Below are 9 films that contain oxygen with their electron affinity and band gap. All values were calculated in VASP at the LAK level. The crystal structures used here come from relaxations done with r2SCAN.

| crystal | crystal structure | film | electron affinity (eV) | band gap (eV) |
|---|---|---|---|---|
| NaNO2(010) | Imm2 | 8.1 Å | 4.39 | 2.2 |
| TiO2(10-11) | P6_222 | 3.9 Å | 4.75 | 3.1 |
| In2O3(0001) | R-3c | 9.7 Å | 4.52 | 2.1 |
| TiGeO4(010) | Cmmm | 6.5 Å | 5.89 | 2.4 |
| LuOF(0001) | R-3m | 6.2 Å | 2.09 | 4.7 |
| RbO(100) | Immm | 12.5 Å | 0.71 | 1.4 |
| Al4GeO8(001) | C2/m | 7.6 Å | 4.20 | 2.7 |
| TaAlO4(110) | I4_1md | 4.6 Å | 3.98 | 4.4 |
| SnO2(001) | Fd-3m | 9.0 Å | 4.87 | 1.7 |

LuOF(0001) has the largest band gap, at 4.7 eV. RbO(100) has the smallest, at 1.4 eV. Plotted against the electron affinity, the band gap would show no clear pattern for these entries.